## Results for crystals of space group I4/mmm that contain molybdenum: volume per atom and density

Calculations with PBE in VASP have given us the volume per atom and density of 10 crystals of space group I4/mmm that contain molybdenum, which are set out in the table below. The mean atomic mass depends only on the formula, so it is not an outcome of the calculations.

| crystal | mean atomic mass (u) | volume per atom (Å³) | density (g/cm³) |
|---|---|---|---|
| MoSi3 | 45.1 | 13.85 | 5.4 |
| Nb2MoO2 | 62.8 | 13.92 | 7.5 |
| MoAs3 | 80.2 | 17.17 | 7.8 |
| Mo3Si | 79.0 | 14.90 | 8.8 |
| Mo2Sn | 103.5 | 17.32 | 9.9 |
| W2MoGe6 | 99.9 | 15.42 | 10.8 |
| WMo2 | 125.2 | 15.96 | 13.0 |
| TaAu2Mo2 | 153.4 | 18.73 | 13.6 |
| Ta3Mo | 159.7 | 17.93 | 14.8 |
| Au2Mo | 163.3 | 17.13 | 15.8 |

The largest volume per atom in the table belongs to TaAu2Mo2 (18.73 Å³), and the smallest to MoSi3 (13.85 Å³). As the mean atomic mass becomes higher, the volume per atom generally becomes larger as well, though a few crystals may depart from this pattern. This tendency does not hold everywhere. WMo2 has a higher mean atomic mass than MoAs3 (125.2 u against 80.2 u), yet its volume per atom of 15.96 Å³ is smaller than the 17.17 Å³ of MoAs3.

As is usual for PBE, the volumes are expected to come out slightly too large, and the densities correspondingly slightly too low.